**Computed formation energy, band gap, lattice parameter a and density of crystals of space group Ima2 that contain selenium**

This table holds formation energy, band gap, lattice parameter a and density of 9 crystals of space group Ima2 that contain selenium. None of it is measured. I calculated everything with PBEsol in GPAW 26.7.0.

| crystal | formation energy (eV/atom) | band gap (eV) | a (Å) | density (g/cm³) |
|---|---|---|---|---|
| Na3AlSeC | -0.149 | 0.5 | 5.73 | 2.59 |
| GeSnSeS3 | -0.320 | 0.0 | 7.50 | 4.61 |
| GaInTeSe | -0.358 | 0.0 | 6.45 | 6.13 |
| Na3AlSiSe | -0.388 | 0.7 | 6.11 | 2.29 |
| InTlTeSe | -0.392 | 0.3 | 6.94 | 7.47 |
| PtSnSeS3 | -0.429 | 0.4 | 7.47 | 5.98 |
| WSnSeS3 | -0.440 | 0.0 | 7.86 | 5.65 |
| Na3AlGeSe | -0.451 | 0.4 | 6.12 | 2.77 |
| LiGaSe2 | -0.812 | 0.2 | 8.06 | 4.24 |

The lattice parameter a and the band gap tend to move in opposite directions here. One exception: PtSnSeS3 has a larger lattice parameter a than GaInTeSe, 7.47 Å against 6.45 Å, but its band gap is larger, 0.4 eV against 0.0 eV.

Of all entries, LiGaSe2 has the largest lattice parameter a (8.06 Å) and Na3AlSeC the smallest (5.73 Å). Na3AlSiSe and Na3AlGeSe have nearly the same lattice parameter a, 6.11 Å and 6.12 Å, but clearly different band gaps: 0.7 eV and 0.4 eV. Crystals that contain sodium (3 of them) show a mean lattice parameter a of 5.99 Å. The others show 7.38 Å.